The gap between filled and empty levels and maximum atomic spin moment of 11 point defects in crystals that contain lanthanum are given in the table. All of them were obtained from calculations with HSE06 in the unnamed plane-wave code. Before these calculations, the structures were relaxed with r2SCAN, which is a different method from the one used for the values here.

```
crystal    crystal structure                               defect  gap between filled and empty levels (eV)  max. spin moment of an atom (μB)
LaY3O6                  P3m1           Zr-doped, cell of 40 atoms                                      0.00                              0.15
LaYO3                    R32           Ba-doped, cell of 30 atoms                                      0.00                              0.17
La2O3                  P-3m1           Pb-doped, cell of 45 atoms                                      1.20                              0.17
Ba2LaNbO6               I4/m  Ba-on-La antisite, cell of 40 atoms                                      0.00                              0.22
LaAlO3                  R-3c                               25% Pb                                      0.76                              0.23
LaNbO4                I4_1/a           Ru-doped, cell of 48 atoms                                      1.84                              0.54
LaClO                 P4/nmm            S-doped, cell of 48 atoms                                      1.77                              0.70
La2Ti2O7              Cmc2_1            V-doped, cell of 44 atoms                                      3.16                              0.71
Ba2LaRuO6                P-1           Ir-doped, cell of 40 atoms                                      1.24                              1.90
La2MgMnO6                R-3           Ca-doped, cell of 40 atoms                                      3.71                              2.72
LiLa2FeO6                R-3            F-doped, cell of 40 atoms                                      1.82                              2.75
```

There is a tendency for a larger gap between filled and empty levels to go with a larger maximum atomic spin moment. It is a tendency, not a strict rule. Compare Ru-doped LaNbO4 with Ir-doped Ba2LaRuO6: the gap between filled and empty levels is 1.84 eV for Ru-doped LaNbO4 and 1.24 eV for Ir-doped Ba2LaRuO6, so Ru-doped LaNbO4 has the larger gap between filled and empty levels. Even so, its maximum atomic spin moment of 0.54 μB is smaller than the 1.90 μB of Ir-doped Ba2LaRuO6. Although Ru-doped LaNbO4 and F-doped LiLa2FeO6 hardly differ in gap between filled and empty levels (1.84 eV, 1.82 eV), they differ clearly in maximum atomic spin moment (0.54 μB, 2.75 μB).